**Computed lattice parameter a and density of selected crystals of space group Pm that contain oxygen**

This file covers 7 crystals of space group Pm that contain oxygen. Their lattice parameter a and density are results of calculations with PET-OMat-S+D3(BJ) in UPET 0.3.1, not measured values. The mean atomic mass is determined by the formula and is therefore independent of the method used.

```
crystal     mean atomic mass (u)  a (Å)  density (g/cm³)
CrMoSO5                       33  4.238            3.151
TaNbP2O10                     35  4.857            4.612
TaNb2VO10                     41  3.981            4.951
TaNbAs2O10                    42  3.767            5.921
TaNbSb2O10                    48  3.879            5.748
Ta3SbO10                      59  3.861            6.997
ZnCdBi4O12                    67  5.500            7.864
```

Values of the lattice parameter a lie between 3.767 Å, for TaNbAs2O10, and 5.500 Å, for ZnCdBi4O12. The density does not follow the lattice parameter a in any evident way within this set. The series TaNbP2O10 4.857 Å, TaNbAs2O10 3.767 Å, TaNbSb2O10 3.879 Å shows the lattice parameter a rising at some steps and falling at others.